For this exercise we calculated the band gaps of 11 crystals that contain titanium with RPBE+U, using VASP 6.6.1, and collected the results in the table. We did not relax the structures again, since they had already been relaxed with PBEsol. The mean atomic mass in the table is not a result of the calculations. It follows from the formula alone.

| crystal | structure | band gap (eV) | mean atomic mass (u) |
|---|---|---|---|
| TiBO3 | R-3c | 0.0 | 21 |
| TiSi2O6 | C222 | 4.6 | 22 |
| NaTiCuN2 | P-4m2 | 1.3 | 32 |
| KTiCuN2 | P-4m2 | 1.3 | 36 |
| ZrTiNb2O8 | Pmm2 | 0.0 | 38 |
| Sr2TiNbO6 | Fm-3m | 0.0 | 41 |
| BaSrTi2O6 | P4/mmm | 2.2 | 42 |
| RbTiCuN2 | P-4m2 | 1.2 | 45 |
| HfTiO4 | I-4m2 | 2.8 | 48 |
| ZrTiTa2O8 | Pmm2 | 0.0 | 52 |
| TiPb3O5 | I4/mcm | 1.8 | 83 |

We looked for a link between the mean atomic mass and the band gap in this table and found none that is clear.